This table holds calculated values of density of states near the Fermi level and work function for 9 films that contain niobium. The calculations used r2SCAN and were run in VASP. The crystal structures had been relaxed with PBEsol before these calculations.

```
crystal          crystal structure    film  DOS within 0.2 eV of the Fermi level (states/eV per atom)  work function (eV)
TiNbCu2(001)                  P2/m   8.8 Å                                                      1.062               4.463
Nb4CoSi(101)                P4/mcc   3.9 Å                                                      0.981               4.170
TiNbAlC(11-20)               P-3m1   6.1 Å                                                      0.619               3.362
Ta2NbV2C5(001)                Immm  15.3 Å                                                      0.510               4.100
TaNbCN(11-20)                 R-3m   6.3 Å                                                      0.506               3.746
Nb2CS(11-20)              P6_3/mmc   8.2 Å                                                      0.479               3.969
Zr2Ti2NbN5(100)               C2/m   8.9 Å                                                      0.460               3.629
TiNbCN(110)                 P4/mmm   6.5 Å                                                      0.374               3.256
TaNb2C3(001)                I4/mmm   6.7 Å                                                      0.338               3.330
```

- As the density of states near the Fermi level grows, the work function tends to grow with it, though not in every case.
- TiNbAlC(11-20) and Nb2CS(11-20) go against this tendency. TiNbAlC(11-20) has the higher density of states near the Fermi level (0.619 states/eV per atom against 0.479 states/eV per atom), yet its work function, 3.362 eV, is smaller than that of Nb2CS(11-20), 3.969 eV.
- At the top of the density of states near the Fermi level range stands TiNbCu2(001) with 1.062 states/eV per atom. At the bottom stands TaNb2C3(001) with 0.338 states/eV per atom.